Computed mean nearest-neighbour distance and band gap: crystals of space group Cm that contain germanium

Using SIESTA with AM05, we computed mean nearest-neighbour distance and band gap for 16 crystals of space group Cm that contain germanium. The values follow. The column of mean atomic mass needs no calculation, since the formula fixes it.

| crystal | mean nearest-neighbour distance (Å) | band gap (eV) | mean atomic mass (u) |
|---|---|---|---|
| Na4SiGeO6 | 1.897 | 3.31 | 24 |
| HfSi2GeO8 | 1.815 | 2.93 | 36 |
| Zr2SiGe3N8 | 1.947 | 0.89 | 39 |
| SiGe3Sn2N8 | 1.960 | 0.86 | 43 |
| Si5Ge3 | 2.380 | 0.56 | 45 |
| Zr2HfGeO8 | 1.992 | 3.31 | 47 |
| SiGe | 2.392 | 0.53 | 50 |
| Si5Ge2Sn | 2.402 | 0.32 | 51 |
| Hf2SiGe3N8 | 1.947 | 1.04 | 51 |
| Si7Ge9 | 2.410 | 0.37 | 53 |
| Si5Ge7 | 2.399 | 0.41 | 54 |
| SiGe8SnC2 | 2.219 | 0.00 | 63 |
| Si8GeSn6C | 2.357 | 0.00 | 64 |
| Ge4SnC | 2.283 | 0.00 | 70 |
| W4Si5Ge3 | 2.608 | 0.00 | 91 |
| GeBi3 | 2.907 | 0.00 | 175 |

Crystals that contain oxygen (3 in all) average 3.18 eV in band gap, against 0.38 eV for the remaining ones. Where the mean atomic mass is higher, the band gap is usually smaller. This does not hold for Zr2HfGeO8 and Zr2SiGe3N8. Although Zr2HfGeO8 has the higher mean atomic mass (47 u against 39 u), its band gap of 3.31 eV is larger than the 0.89 eV of Zr2SiGe3N8.